**Computed densities of states near the Fermi level of selected crystals that contain sulfur**

For 9 crystals that contain sulfur, densities of states near the Fermi level were computed at the BLYP level using Quantum ESPRESSO and are summarized in the table. Crystal structures were relaxed beforehand with PBEsol. The mean atomic mass column is obtained from composition alone, not from the calculations.

\begin{tabular}{lrr}
\hline
crystal & DOS within 0.2 eV of the Fermi level (states/eV per atom) & mean atomic mass (u) \\
\hline
Hg2TeS (R3m) & 0.08 & 140.21 \\
MnBiSeS (P3m1) & 0.75 & 93.74 \\
MnWSeS (P3m1) & 0.75 & 87.45 \\
MnMoSeS (P3m1) & 0.76 & 65.48 \\
MnCrSeS (P3m1) & 1.80 & 54.49 \\
CuS (P4\_2/mmc) & 0.38 & 47.80 \\
CdSiCS (P3m1) & 0.43 & 46.14 \\
TiS (R-3m) & 0.81 & 39.96 \\
TiS (NiAs type) & 0.58 & 39.96 \\
\hline
\end{tabular}

The density of states near the Fermi level ranges from 0.08 states/eV per atom for Hg2TeS to 1.80 states/eV per atom for MnCrSeS. Density of states near the Fermi level varies independently of mean atomic mass across the listed crystals, as far as the table shows.